Using CP2K with PBE+D3(BJ), the band gap, Debye temperature, bulk modulus and Young's modulus were calculated for 12 crystals that contain arsenic, and the results are collected in the table below.

| crystal | band gap (eV) | elastic Debye temperature (K) | bulk modulus (GPa) | Young's modulus (GPa) |
|---|---|---|---|---|
| Al4SbAs2P (Pm) | 0.739 | 383.1 | 69.6 | 100 |
| Ga4As3P (P-43m) | 0.638 | 356.1 | 70.7 | 113 |
| Al3As2N (I-4m2) | 0.300 | 452.6 | 92.8 | 124 |
| In4AsP3 (P-43m) | 0.293 | 273.4 | 62.4 | 77 |
| Al3Ga3Sb3AsP2 (P31m) | 0.236 | 327.5 | 63.9 | 93 |
| Al3Ga3Sb3As2P (P31m) | 0.230 | 315.7 | 62.2 | 90 |
| CaAgAs (P6_3/mmc) | 0.000 | 287.5 | 60.3 | 84 |
| SrAgAs (P6_3/mmc) | 0.000 | 273.4 | 54.5 | 87 |
| CdSnAs2 (I-42d) | 0.000 | 219.9 | 52.3 | 59 |
| CdSnAs2 (R-3m) | 0.000 | 242.9 | 69.4 | 78 |
| Sn2AsP (P4/mmm) | 0.000 | 300.1 | 74.2 | 105 |
| SnAs (rock salt) | 0.000 | 277.2 | 70.1 | 99 |

The Debye temperature ranges from 219.9 K for CdSnAs2 (I-42d) up to 452.6 K for Al3As2N. There is a general tendency for the Debye temperature and the Young's modulus to rise together, so a higher Debye temperature usually comes with a higher Young's modulus. Al3Ga3Sb3AsP2 and Sn2AsP go against this tendency. Al3Ga3Sb3AsP2 has the higher Debye temperature of the two (327.5 K against 300.1 K), but its Young's modulus (93 GPa) is lower than that of Sn2AsP (105 GPa). A mean Debye temperature of 369.7 K is found for the 4 crystals that contain aluminium, while the other crystals have a mean of 278.8 K.